The table below gives calculated maximum atomic spin moment and distance to the site's neighbours for 7 point defects in crystals that contain oxygen, obtained with rSCAN as implemented in VASP.

| crystal | crystal structure | defect | max. spin moment of an atom (μB) | mean distance to neighbours (Å) |
|---|---|---|---|---|
| HfGeO4 | P6_3mc | Bi-doped, cell of 36 atoms | 0.23 | 2.0815 |
| Mg3GaInO6 | R3m | P-doped, cell of 33 atoms | 0.34 | 2.4145 |
| Tl2O | – | 25% N, sheet | 0.49 | 2.5454 |
| K2TaSbO6 | P4/mmm | 16.7% N | 0.60 | 2.0232 |
| Sr2CaO3 | P-3m1 | 16.7% N, −2.4% biaxial strain in the (0001) plane | 0.69 | 2.5880 |
| LiVO3 | R-3 | 25% Pb | 0.71 | 2.4724 |
| Na2IrO3 | C2/m | 25% Bi | 0.73 | 2.2099 |

The maximum atomic spin moment of a crystal here gives little indication of its distance to the site's neighbours. At 2.5880 Å, the distance to the site's neighbours of Sr2CaO3 with 16.7% N is the largest in the table, whereas that of K2TaSbO6 with 16.7% N, at 2.0232 Å, is the smallest.